For 12 crystals of space group P-43m, the table gives the band gaps as calculated with rSCAN in VASP. The calculations start from structures relaxed with PBEsol. Only the mean atomic mass derives from the formula itself, not from the calculations.

\begin{tabular}{lrr}
\hline
crystal & mean atomic mass (u) & band gap (eV) \\
\hline
TiGe3O8 & 33 & 1.455 \\
Ga4SbN3 & 55 & 0.000 \\
TaCu3Se4 & 86 & 1.742 \\
Zn4SeO3 & 49 & 0.325 \\
TaCu3S4 & 62 & 2.087 \\
Zn4Se3O & 64 & 0.790 \\
TiNb3O8 & 38 & 0.000 \\
TiSi3O8 & 22 & 3.185 \\
Ga4Sb3N & 82 & 0.000 \\
Hg4Se3S & 134 & 0.000 \\
AlB3As4 & 45 & 1.037 \\
Hf3TiO8 & 59 & 3.814 \\
\hline
\end{tabular}

The mean band gap is 2.114 eV among the 4 crystals that contain titanium and 0.748 eV among the others. We find no clear connection between the mean atomic mass and the band gap of these crystals.